**A comparison of band gap, electronic permittivity, static permittivity and minimum optical phonon frequency across crystals that contain gallium**

For 8 crystals that contain gallium, the band gap, electronic permittivity, static permittivity and minimum optical phonon frequency were calculated with r2SCAN, using the unnamed code, and the results are collected in the following table.

| crystal | band gap (eV) | electronic relative permittivity | static relative permittivity | min. optical phonon at Γ (cm⁻¹) |
|---|---|---|---|---|
| VGa3O7 (R3m) | 3.72 | 3.9 | 9.9 | 37 |
| Na2AlGaS4 (I-4) | 3.80 | 4.0 | 7.6 | 95 |
| LiGaSe2 (I-42d) | 2.70 | 5.3 | 8.0 | 76 |
| AlGa3In2N6 (P31m) | 1.66 | 5.8 | 10.7 | 122 |
| Al4GaAsP4 (R3m) | 1.74 | 7.9 | 10.0 | 61 |
| Al3Ga2AsP4 (R3m) | 1.73 | 8.3 | 10.5 | 59 |
| YSc2GaN4 (R3m) | 0.89 | 8.8 | 49.8 | 88 |
| AlGa4P5 (I-4m2) | 1.85 | 8.9 | 11.0 | 81 |

The table shows a broad inverse tendency: where the static permittivity is higher, the band gap is usually smaller. AlGa4P5 departs from this trend. Its static permittivity is higher than that of Al3Ga2AsP4 (11.0 against 10.5), yet its band gap is larger (1.85 eV against 1.73 eV). VGa3O7 and Al4GaAsP4 have nearly the same static permittivity, 9.9 and 10.0, yet clearly different values of band gap, 3.72 eV and 1.74 eV. The band gap is largest for Na2AlGaS4, at 3.80 eV, and smallest for YSc2GaN4, at 0.89 eV.